Ionisation energy, electron affinity, band gap and maximum atomic spin moment for a set of single layers

The table lists the ionisation energy, electron affinity, band gap and maximum atomic spin moment of 8 single layers, calculated with WC in GPAW 26.7.0. The structures were relaxed beforehand with PBEsol.

| crystal | ionisation energy (eV) | electron affinity (eV) | band gap (eV) | max. spin moment of an atom (μB) |
|---|---|---|---|---|
| MnCdBr4 | 5.9 | 4.096 | 1.800 | 4.354 |
| CrIBr2 | 5.9 | 4.493 | 1.417 | 2.753 |
| CrBr3 | 6.1 | 4.526 | 1.606 | 2.735 |
| CrClO | 5.6 | 4.844 | 0.710 | 2.702 |
| MnCdBr2Cl2 | 6.1 | 4.111 | 1.982 | 4.372 |
| MnCdCl4 | 6.2 | 4.159 | 2.074 | 4.375 |
| CrBrO | 5.2 | 4.612 | 0.546 | 2.707 |
| MnBi2S4 | 5.5 | 4.703 | 0.755 | 4.154 |

At 4.375 μB, the maximum atomic spin moment of MnCdCl4 is the largest in the table. At 2.702 μB, that of CrClO is the smallest. In most cases, the crystals with the larger maximum atomic spin moment also have the larger band gap. MnBi2S4 and CrBr3 run against this: MnBi2S4 has the larger maximum atomic spin moment (4.154 μB against 2.735 μB), yet its band gap is smaller (0.755 eV against 1.606 eV). The 4 crystals that contain chromium have a mean maximum atomic spin moment of 2.724 μB, the others one of 4.314 μB. CrBr3 and CrBrO have nearly the same maximum atomic spin moment, 2.735 μB and 2.707 μB, but clearly different band gaps, 1.606 eV and 0.546 eV.